We calculated the longitudinal speed of sound and density of 10 crystals that contain aluminium with PBEsol. The runs were done in the unnamed plane-wave code. The table below collects the results.

| crystal | longitudinal speed of sound (km/s) | density (g/cm³) |
|---|---|---|
| Ta2Al3Cu (R-3m) | 6.010 | 9.52 |
| AlGaSbAs (Pmm2) | 4.734 | 4.74 |
| Al5Sb4As (I-4) | 4.845 | 4.17 |
| Sc4AlN5 (R-3m) | 9.968 | 4.35 |
| AlCuIr (P3m1) | 5.125 | 11.69 |
| Al2GaInSbAs3 (Cm) | 4.692 | 4.75 |
| AlGa2In3P6 (P31m) | 5.435 | 4.24 |
| TaAl2Cu (P4/mmm) | 5.721 | 8.52 |
| Al4Ni3Ag (Cmmm) | 6.038 | 6.39 |
| Nb6AlIr (Pm-3) | 5.874 | 9.59 |

The density and the longitudinal speed of sound show no clear relation in this table. The density reaches its maximum of 11.69 g/cm³ for AlCuIr. Its minimum, 4.17 g/cm³, belongs to Al5Sb4As. Averaged over the 3 crystals that contain copper, the density is 9.91 g/cm³. The other crystals give a mean of 5.46 g/cm³.